We ran PBEsol calculations in VASP 6.6.1 for 15 films with (001) faces, and the table gives their surface energy and work function.

| crystal | crystal structure | film | surface energy (J/m²) | work function (eV) |
|---|---|---|---|---|
| LaAl4Co(001) | Pmma | 20.8 Å | 1.3 | 3.2 |
| Al2Ga(001) | C2/c | 6.9 Å | 0.8 | 4.0 |
| In(001) | I4/mmm | 13.5 Å | 0.5 | 4.1 |
| LuBi(001) | rock salt | 12.3 Å | 0.6 | 4.1 |
| MgAl2Cu(001) | Cmcm | 10.7 Å | 1.6 | 4.2 |
| NiRhAs(001) | P4/nmm | 12.2 Å | 1.7 | 4.4 |
| Ni3Ag2Sn2(001) | C2/m | 5.0 Å | 1.3 | 4.5 |
| TiC(001) | rock salt | 8.6 Å | 1.9 | 4.5 |
| CoSi(001) | P2_13 | 8.8 Å | 2.3 | 4.6 |
| Ru2SiGe(001) | P2_1 | 14.3 Å | 2.5 | 4.6 |
| NiCu2(001) | I4/mmm | 21.1 Å | 1.8 | 4.8 |
| Fe(001) | fcc | 10.2 Å | 3.1 | 4.9 |
| VNi2(001) | Immm | 3.8 Å | 3.1 | 5.1 |
| NiPd(001) | C2/m | 4.3 Å | 2.1 | 5.2 |
| CoP(001) | Pnma | 5.5 Å | 1.9 | 5.3 |

The largest work function in the table belongs to CoP(001), at 5.3 eV. At the other end is LaAl4Co(001), with 3.2 eV. Crystals with a higher surface energy mostly have a larger work function as well.

The tendency does not hold for Ru2SiGe(001) and CoP(001). The surface energy of Ru2SiGe(001) is higher, at 2.5 J/m² against 1.9 J/m², but its work function is smaller: 4.6 eV against 5.3 eV. Likewise, LaAl4Co(001) has a higher surface energy than In(001) (1.3 J/m² and 0.5 J/m²), but the work function of LaAl4Co(001) is smaller, at 3.2 eV for LaAl4Co(001) against 4.1 eV for In(001). A mean work function of 3.8 eV holds for the 3 crystals that contain aluminium, compared with 4.7 eV for the others.